Ionisation energy, band gap and surface energy for a set of films with (11-20) faces that contain oxygen

Here we collect calculated values of the ionisation energy, band gap and surface energy for 7 films with (11-20) faces that contain oxygen. Every value comes from LDA calculations run in CP2K 2026.2.

```
crystal           crystal structure   film  ionisation energy (eV)  band gap (eV)  surface energy (J/m²)
KScO2(11-20)                   R-3m  8.0 Å                     4.0           2.62                    1.4
LaYO3(11-20)                   P3m1  5.7 Å                     4.1           2.50                    1.5
ScZnAlO4(11-20)                 R3m  4.9 Å                     6.1           2.49                    1.0
LaCuO2(11-20)                  R-3m  3.9 Å                     4.5           2.46                    0.8
Y2O3(11-20)                   P-3m1  5.5 Å                     4.1           2.19                    1.9
MgZn2CdO4(11-20)               P3m1  8.2 Å                     6.1           1.27                    1.2
CdGeO3(11-20)                  R-3c  7.9 Å                     6.9           1.07                    1.1
```

The ionisation energy ranges from 4.0 eV for KScO2(11-20) up to 6.9 eV for CdGeO3(11-20). There is a tendency, rather than a strict rule, for a higher ionisation energy to accompany a smaller band gap. Compare ScZnAlO4(11-20) with Y2O3(11-20). The ionisation energy is 6.1 eV for ScZnAlO4(11-20) and 4.1 eV for Y2O3(11-20), so ScZnAlO4(11-20) has the higher ionisation energy, but its band gap is larger: 2.49 eV against 2.19 eV.